Calculated values, TPSS in VASP 6.6.1: minimum direct gaps for 12 crystals that contain oxygen, one row per crystal. Unlike the other columns, the mean atomic mass is not computed but read off the formula.

```
crystal           structure  minimum direct gap (eV)  mean atomic mass (u)
MgSiO3                  R3c                    5.620                  20.1
LuYSi2O7                 C2                    5.062                  39.3
MgO                wurtzite                    3.469                  20.2
Mg2GeO4              spinel                    3.347                  26.5
ZnAl4CdO8             F-43m                    3.244                  29.6
LuGaO3             P6_3/mmc                    3.012                  58.5
Ta2O5                  Cmmm                    2.818                  63.1
AlGaO3                  R3m                    2.694                  28.9
HfPbO3     cubic perovskite                    2.466                  86.7
PbZrO3     cubic perovskite                    2.430                  69.3
BaTiO3                  R3m                    2.073                  46.6
WO3               ReO3 type                    1.537                  58.0
```

On the whole the mean atomic mass falls as the minimum direct gap rises, with some exceptions. Compare Ta2O5 and BaTiO3. The minimum direct gap of Ta2O5 is larger (2.818 eV against 2.073 eV), and still its mean atomic mass is higher (63.1 u against 46.6 u). MgSiO3 has the largest minimum direct gap in the table (5.620 eV), and WO3 has the smallest minimum direct gap (1.537 eV).